Each row is one of 9 point defects in crystals that contain nitrogen, and the columns give its defect formation energy, maximum shift of a host atom and outward shift of the neighbours as calculated with PET-OMat-S using UPET.

```
crystal    crystal structure                                              defect  defect formation energy (eV)  max. shift of a host atom (Å)  mean outward shift of neighbours (Å)
Si3N4                  I-43d                  Si-on-N antisite, cell of 28 atoms                          9.11                          0.310                                 0.292
ZrTi2N3                P-3m1                        Ti vacancy, cell of 23 atoms                          3.43                          0.101                                 0.088
ScAlGaN3                Imm2                        Ga vacancy, cell of 29 atoms                          4.57                          0.165                                 0.122
MgSiN2                 I-42d                         N vacancy, cell of 31 atoms                          4.37                          0.029                                -0.002
Zr3NbC2N2               R-3m  Zr vacancy (next to 3 C and 3 N), cell of 31 atoms                          4.56                          0.132                                 0.076
ScAlGa2N4              P-42m                 Al-on-Ga antisite, cell of 32 atoms                         -1.79                          0.061                                -0.061
ZnSiN2                  R-3m                         N vacancy, cell of 27 atoms                          2.67                          0.340                                 0.150
Ta2NbN3                  P-6   Nb-on-Ta antisite (3-fold site), cell of 36 atoms                          0.14                          0.028                                 0.028
GaInN2                  P3m1                 In-on-Ga antisite, cell of 36 atoms                          0.86                          0.159                                 0.156
```

The Si-on-N antisite in Si3N4 has the largest outward shift of the neighbours, 0.292 Å, and the Al-on-Ga antisite in ScAlGa2N4 the smallest, -0.061 Å. In most cases a crystal with a larger outward shift of the neighbours than another also has a larger maximum shift of a host atom. One pair that goes against it is the Nb-on-Ta antisite in Ta2NbN3 (outward shift of the neighbours 0.028 Å, maximum shift of a host atom 0.028 Å) and the Al-on-Ga antisite in ScAlGa2N4 (outward shift of the neighbours -0.061 Å, maximum shift of a host atom 0.061 Å). The Nb-on-Ta antisite in Ta2NbN3 has the larger outward shift of the neighbours, yet its maximum shift of a host atom is smaller. All defects here are neutral. Their energies assume that atoms are exchanged with the pure elements.